Calculated volume per atom and effective electron mass of crystals of space group Imm2

Each row is one of 16 crystals of space group Imm2, and the columns give its volume per atom and effective electron mass as calculated with PBEsol using VASP.

\begin{tabular}{lrr}
\hline
crystal & volume per atom (Å³) & electron mass (mₑ) \\
\hline
Cd5TeSeS3 & 27.20 & 0.069 \\
Al3In2As3P2 & 23.81 & 0.100 \\
Zn5TeSe2S2 & 22.07 & 0.111 \\
Zn3Se2S & 21.30 & 0.115 \\
Mg2CdSe2S & 25.60 & 0.177 \\
MgPb2TeSe2 & 27.71 & 0.182 \\
Al2Ga3N5 & 11.00 & 0.225 \\
Mg3SeS2 & 23.67 & 0.227 \\
Mg7SeS6 & 23.01 & 0.241 \\
B5Sb3As2 & 16.14 & 0.297 \\
Zn3Be2O5 & 9.56 & 0.308 \\
Y3AlInN5 & 12.97 & 0.314 \\
LuGaO3 & 10.99 & 0.315 \\
B5P3N2 & 9.10 & 0.328 \\
BaSn2PbO6 & 13.87 & 0.522 \\
Mg3Pb5O8 & 18.75 & 0.569 \\
\hline
\end{tabular}

Crystals with a larger volume per atom mostly have a smaller effective electron mass. Not every pair follows this. For Mg3Pb5O8 and Zn3Be2O5 the volume per atom is 18.75 Å³ and 9.56 Å³, and the effective electron mass is 0.569 mₑ and 0.308 mₑ, so Mg3Pb5O8 has the larger volume per atom but the larger effective electron mass.

MgPb2TeSe2 and Al3In2As3P2 also break the trend. Of the two, MgPb2TeSe2 has the larger volume per atom, 27.71 Å³ compared with 23.81 Å³, yet its effective electron mass, 0.182 mₑ, is larger than that of Al3In2As3P2, 0.100 mₑ. Among these crystals, B5P3N2 has the smallest volume per atom (9.10 Å³) and MgPb2TeSe2 the largest (27.71 Å³).